**Calculated minimum direct gaps of crystals that contain scandium**

For 7 crystals that contain scandium, we calculated the minimum direct gaps with HSE06, using VASP, and gathered the results in the table. These calculations start from structures that had already been relaxed with another method, r2SCAN. Mean atomic masses need no calculations of this kind, since the formula fixes them.

| crystal | mean atomic mass (u) | minimum direct gap (eV) |
|---|---|---|
| KScSiO4 (P6_3) | 25.2 | 5.94 |
| LaSc2AlO6 (Pmn2_1) | 35.2 | 5.36 |
| ScAl5N6 (C2/m) | 22.0 | 4.59 |
| ScVO4 (I4_1/a) | 26.6 | 3.98 |
| BaSc2TiO6 (R32) | 37.1 | 3.48 |
| MgSc2S4 (spinel) | 34.6 | 2.62 |
| ScAlN2 (Pmmn) | 25.0 | 2.04 |

No crystal in the table exceeds the minimum direct gap of KScSiO4, at 5.94 eV, and none falls below that of ScAlN2, at 2.04 eV. Whatever the mean atomic mass, the minimum direct gap seems to go its own way in this table. Averaged over the 4 crystals that contain oxygen, the minimum direct gap is 4.69 eV. Averaged over all the others, it is 3.08 eV. KScSiO4 and ScAlN2 have nearly the same mean atomic mass, 25.2 u and 25.0 u, but clearly different minimum direct gaps: 5.94 eV against 2.04 eV.

One caution applies here. Whether every one of these crystals can be made is not something such calculations reveal, and some are known only on paper.